## Calculated mean nearest-neighbour distance, c-axis lattice thermal conductivity at 300 K and density for crystals of four elements

Let us work through a set of 13 crystals of four elements. Their mean nearest-neighbour distance, c-axis lattice thermal conductivity at 300 K and density were calculated with UPET at the PET-OMat-S+D3(BJ) level and are listed below. Unlike the other columns, the mean atomic mass was not calculated with the method above but worked out from the formula.

| crystal | structure | mean nearest-neighbour distance (Å) | c-axis lattice thermal conductivity at 300 K (W/(m K)) | density (g/cm³) | mean atomic mass (u) |
|---|---|---|---|---|---|
| TlAgHg2Te4 | I-42m | 2.796 | 1 | 7.3 | 153 |
| AlGaIn2Sb4 | P-4m2 | 2.715 | 9 | 5.3 | 102 |
| LuBi2IO4 | P4/mmm | 2.423 | 1 | 9.1 | 98 |
| LuBi2BrO4 | P4/mmm | 2.398 | 1 | 9.1 | 92 |
| Ga4In2Sb3As3 | P3m1 | 2.549 | 9 | 5.5 | 92 |
| LuBi2ClO4 | P4/mmm | 2.382 | 1 | 8.9 | 87 |
| Al2Ga4Sb3As3 | P3m1 | 2.519 | 12 | 5.0 | 77 |
| MgZn2TeSe2 | P3m1 | 2.516 | 5 | 4.7 | 73 |
| Zn3HgSeS3 | R3m | 2.384 | 4 | 5.5 | 71 |
| Al4Sb2AsP | I-42m | 2.472 | 25 | 3.8 | 57 |
| AlGaIn2P4 | P-4m2 | 2.418 | 28 | 4.1 | 56 |
| Al2GaAsP2 | I-4m2 | 2.379 | 32 | 3.4 | 43 |
| Al2BAsP2 | I-4m2 | 2.222 | 17 | 3.1 | 34 |

Among the crystals, 4 contain phosphorus. Their c-axis lattice thermal conductivity at 300 K averages 26 W/(m K), and that of the other crystals averages 5 W/(m K). In most rows, the c-axis lattice thermal conductivity at 300 K is lower when the density is higher. This is a tendency rather than a strict rule. An exception appears with AlGaIn2P4 and Al2BAsP2. Although AlGaIn2P4 has the higher density (4.1 g/cm³ against 3.1 g/cm³), its c-axis lattice thermal conductivity at 300 K of 28 W/(m K) is higher than the 17 W/(m K) of Al2BAsP2.